**Band gaps for a set of crystals that contain oxygen**

The table below lists the band gaps of 14 crystals that contain oxygen, as calculated with LDA in GPAW. The structures on which these results rest had been relaxed with r2SCAN beforehand. The mean atomic mass is given for reference. It is determined by the formula rather than by the calculations.

| crystal | structure | band gap (eV) | mean atomic mass (u) |
|---|---|---|---|
| VO2 | P4_2/mnm | 0.0 | 27.6 |
| MgHfZnSnO6 | R3 | 3.1 | 48.3 |
| Sr2HfTiO6 | P4/mmm | 1.8 | 49.8 |
| Ba3ZrHf2O9 | P4/mmm | 3.2 | 66.9 |
| TiO2 | Pbcn | 2.6 | 26.6 |
| LaAl2BiO6 | Imm2 | 3.2 | 49.8 |
| WO3 | P-42_1m | 1.1 | 58.0 |
| Lu2Si2O7 | Fd-3m | 5.0 | 47.1 |
| HfTi2NbO8 | Pmmm | 0.0 | 41.3 |
| LuTaO4 | P2/c | 4.0 | 70.0 |
| K2CO3 | P6_3/mmc | 3.2 | 23.0 |
| KBaNbSnO6 | F-43m | 3.1 | 48.4 |
| ScBiO3 | I4/mcm | 0.9 | 60.4 |
| TlAgO2 | R-3m | 0.0 | 86.1 |

No consistent connection between the mean atomic mass and the band gap can be discerned in these data. It is well known that LDA tends to give band gaps smaller than those measured. Calculations such as these cannot tell us whether every crystal listed can actually be made, and some are known only on paper.